The table lists the formation energy and band gap of 8 crystals that contain selenium, calculated with PBEsol in Quantum ESPRESSO.

```
crystal,structure,formation energy (eV/atom),band gap (eV)
Zn2SeS,P-6m2,-0.4481,0.00
HgPtTeSe,P4/mmm,-0.0104,0.00
NiPdSe4,P2/m,-0.3176,0.00
SnSe2,I-42d,-0.2623,0.98
Mg2Zn2CdSe5,R3m,-0.8396,1.01
Mg5Zn3Se7S,R3m,-1.0195,1.57
MgZn2Se3,Imm2,-0.8354,1.62
Al2TeSe2,P1,-0.6480,1.89
```

- Averaged over the 3 crystals that contain magnesium, the band gap is 1.40 eV, against 0.57 eV for the rest.
- On the whole, the formation energy falls as the band gap rises, though not in every case.
- A counterexample is SnSe2, whose band gap of 0.98 eV is larger than the 0.00 eV of Zn2SeS, while its formation energy, -0.2623 eV/atom, is higher than the -0.4481 eV/atom found for Zn2SeS.